## Comparing formation energy and maximum atomic spin moment among crystals of space group Cm

The table below lists the calculated formation energy and maximum atomic spin moment of 11 crystals of space group Cm, obtained with PBE in CP2K. The mean atomic mass is not a calculated result but follows directly from the chemical formula.

| crystal | mean atomic mass (u) | formation energy (eV/atom) | max. spin moment of an atom (μB) |
|---|---|---|---|
| NiCu2Ru | 71.71 | 0.1913 | 0.2 |
| FeNiB | 41.78 | −0.2398 | 2.3 |
| MnHg5Te4Se2 | 143.85 | −0.2885 | 4.6 |
| MnCd5Te4Se2 | 107.11 | −0.5794 | 4.7 |
| MnZn5Te4Se2 | 87.52 | −0.5939 | 4.7 |
| MnZn2Cd3O6 | 51.58 | −1.2033 | 4.8 |
| MnCdO2 | 49.84 | −1.2341 | 4.9 |
| MgZn2Cd2CoO6 | 44.57 | −1.2943 | 2.7 |
| Ca2Ir2SO5 | 57.67 | −1.4582 | 0.5 |
| Ti3VO8 | 26.88 | −2.8725 | 1.0 |
| Hf3VO8 | 59.53 | −3.2589 | 1.1 |

Among these crystals, MnCdO2 has the largest maximum atomic spin moment at 4.9 μB, while NiCu2Ru has the smallest at 0.2 μB. Within this table, the mean atomic mass and the maximum atomic spin moment show no clear relation to each other. Splitting the table helps here: the 5 crystals that contain manganese average 4.7 μB in maximum atomic spin moment, the remaining ones 1.3 μB.

These calculations cannot show whether all of the crystals here can be made, and a few of them exist only on paper so far.